The table below lists the density, longitudinal speed of sound and minimum optical phonon frequency of 9 crystals of space group R3, all calculated with SevenNet-l3i5 in SevenNet 0.13.0.

```
crystal,density (g/cm³),longitudinal speed of sound (km/s),min. optical phonon at Γ (cm⁻¹)
LiTa2AuO6,9.167,4.5,48.57
GdGa3O6,6.847,5.8,124.19
ScAl3O6,3.895,9.6,238.91
ScIn3O6,6.231,6.2,125.88
ScGa3O6,5.517,7.1,145.35
Zn2GeSnO6,6.397,6.7,107.95
MgCdGeSnO6,6.026,6.0,120.88
Lu2AlGaO6,7.912,5.8,118.13
NaNb2AgO6,5.383,5.0,62.27
```

Among the crystals in the table, ScAl3O6 has the highest longitudinal speed of sound at 9.6 km/s, and LiTa2AuO6 has the lowest at 4.5 km/s. On the whole, longitudinal speed of sound and minimum optical phonon frequency rise together here: a higher longitudinal speed of sound usually comes with a higher minimum optical phonon frequency. One exception is Zn2GeSnO6. Its longitudinal speed of sound is higher than that of GdGa3O6 (6.7 km/s against 5.8 km/s), yet its minimum optical phonon frequency is lower (107.95 cm⁻¹ against 124.19 cm⁻¹).